Crystals that contain arsenic: calculated mean nearest-neighbour distance, density and formation energy

Using PET-MAD-S 1.6+D3(BJ) in UPET 0.3.1, we calculated the mean nearest-neighbour distance, density and formation energy of 12 crystals that contain arsenic, which the table below summarizes.

| crystal | structure | mean nearest-neighbour distance (Å) | density (g/cm³) | formation energy (eV/atom) |
|---|---|---|---|---|
| Al5AsN4 | I-4 | 1.95 | 3.62 | −1.2216 |
| Al5AsP4 | R3m | 2.37 | 2.68 | −0.6886 |
| Ga5SbAs2P2 | R3m | 2.41 | 5.03 | −0.3846 |
| Cd2SiGeAs4 | I-4 | 2.44 | 5.36 | −0.1671 |
| Ga3In2As4P | R3m | 2.45 | 5.29 | −0.3962 |
| Al3Ga3Sb3AsP2 | P31m | 2.45 | 4.46 | −0.3520 |
| Al5SbAs3P | Imm2 | 2.45 | 3.65 | −0.5161 |
| Ga7InAs8 | P3m1 | 2.46 | 5.39 | −0.4077 |
| AlGaIn2As4 | Cm | 2.49 | 5.18 | −0.4324 |
| TaGaAs2Br2 | Pm | 2.56 | 6.63 | −0.4966 |
| SbAsSeSI2 | P2_1 | 2.59 | 5.16 | −0.4239 |
| In3SbAsP | P3m1 | 2.62 | 5.45 | −0.2733 |

Where the density is higher, the mean nearest-neighbour distance is usually larger too. Compared with SbAsSeSI2, Cd2SiGeAs4 has a higher density (5.36 g/cm³ against 5.16 g/cm³) but a smaller mean nearest-neighbour distance (2.44 Å against 2.59 Å), contrary to the trend.

Calculations of this kind do not show whether all of these crystals can be made, and some exist only on paper.